The table lists the mean nearest-neighbour distance and density of 11 crystals of two elements, as calculated with LDA in VASP.

| crystal | structure | mean nearest-neighbour distance (Å) | density (g/cm³) |
|---|---|---|---|
| Al3Ag5 | C2 | 2.7273 | 8.23 |
| CsK4 | C2/m | 4.3420 | 1.38 |
| RuSi2 | fluorite | 2.4283 | 5.92 |
| SiO2 | P3_221 | 1.6133 | 2.70 |
| Hf6C5 | C2/m | 2.2174 | 13.03 |
| GeSn | P3m1 | 2.5835 | 5.64 |
| ZrTa | Cmmm | 2.8742 | 11.93 |
| BN | NiAs type | 1.7382 | 3.92 |
| La2Se3 | P-3m1 | 2.9522 | 6.09 |
| SiGe5 | P-3m1 | 2.4188 | 4.91 |
| NiMo2 | fluorite | 2.4463 | 9.23 |

Within this set, the density gives no clear indication of the mean nearest-neighbour distance. With 4.3420 Å, the mean nearest-neighbour distance of CsK4 is the largest in the table. That of SiO2, 1.6133 Å, is the smallest.